A table of crystals of space group P4/mmm that contain molybdenum with their phonon-limited resistivity at 300 K, density of states near the Fermi level and basal-plane Drude plasma energy

Below are the phonon-limited resistivity at 300 K, density of states near the Fermi level and basal-plane Drude plasma energy of 9 crystals of space group P4/mmm that contain molybdenum. We calculated them with PBEsol, using the unnamed code.

```
crystal	resistivity from phonons at 300 K (μΩ cm)	DOS within 0.2 eV of the Fermi level (states/eV per atom)	basal-plane Drude plasma energy (eV)
Ta3Mo	11.42	1.102	8.068
TiAlMo2	21.21	0.702	3.194
Ti2AlMo	26.40	0.660	4.534
TaNb2Mo3	4.51	0.584	8.261
WMo2	6.08	0.542	7.970
TaMo5	5.32	0.538	7.601
W3Mo	5.35	0.526	7.695
Al2Mo	20.22	0.492	3.957
WMoSi4	13.61	0.086	2.382
```

TaNb2Mo3 has the highest basal-plane Drude plasma energy in the table, at 8.261 eV. WMoSi4 has the lowest basal-plane Drude plasma energy, at 2.382 eV. Crystals with a higher basal-plane Drude plasma energy tend to have a lower phonon-limited resistivity at 300 K. The rule is not strict. Compare Ta3Mo and TaMo5. Ta3Mo has the higher basal-plane Drude plasma energy, 8.068 eV against 7.601 eV. But its phonon-limited resistivity at 300 K, 11.42 μΩ cm, is higher than the 5.32 μΩ cm of TaMo5. Likewise, compare Ti2AlMo with WMoSi4. With 4.534 eV, Ti2AlMo has the higher basal-plane Drude plasma energy, while WMoSi4 has 2.382 eV. Still, the phonon-limited resistivity at 300 K of Ti2AlMo is higher: 26.40 μΩ cm, whereas WMoSi4 has 13.61 μΩ cm. Split the table in two. The 3 crystals that contain aluminium have a mean basal-plane Drude plasma energy of 3.895 eV. The others have a mean of 6.996 eV.